# Computed transverse speed of sound, formation energy and bulk modulus for crystals of four elements

The table lists the transverse speed of sound, formation energy and bulk modulus of 13 crystals of four elements. All values were calculated with PET-OMat-S+D3(BJ) in UPET.

\begin{tabular}{lrrr}
\hline
crystal & transverse speed of sound (km/s) & formation energy (eV/atom) & bulk modulus (GPa) \\
\hline
AlGaInSb3 (Pm) & 2.149 & -0.046 & 48 \\
Ga4Sb2AsP (P-4m2) & 2.596 & -0.168 & 60 \\
MgZnSi2As4 (I-4) & 2.898 & -0.190 & 69 \\
Al2CuAgTe4 (I-42m) & 1.767 & -0.242 & 53 \\
Ga4InAs2P3 (P1) & 2.901 & -0.314 & 71 \\
TaCu3SeS3 (R3m) & 2.177 & -0.571 & 45 \\
AlGa4InN6 (R3) & 4.135 & -0.657 & 169 \\
ScAlIn2N4 (P2/m) & 4.114 & -0.704 & 199 \\
ScGaInN3 (P2\_1) & 3.227 & -0.792 & 145 \\
Ti2GaPt2Sb (I-42d) & 2.357 & -0.809 & 148 \\
Mg5Zn3Te2Se6 (P1) & 1.987 & -0.905 & 49 \\
YSc2InN4 (P2/m) & 4.492 & -1.480 & 184 \\
YSc2AlN4 (P4/mmm) & 5.511 & -1.750 & 187 \\
\hline
\end{tabular}

The bulk modulus and the transverse speed of sound tend to rise together. Al2CuAgTe4 and TaCu3SeS3 go against this tendency. The bulk modulus of Al2CuAgTe4 is higher (53 GPa against 45 GPa), yet its transverse speed of sound is lower (1.767 km/s against 2.177 km/s). ScAlIn2N4 and YSc2InN4 are also an exception. ScAlIn2N4 has the higher bulk modulus (199 GPa against 184 GPa), yet its transverse speed of sound is lower (4.114 km/s against 4.492 km/s). Of all entries, YSc2AlN4 has the highest transverse speed of sound (5.511 km/s). Al2CuAgTe4 has the lowest (1.767 km/s).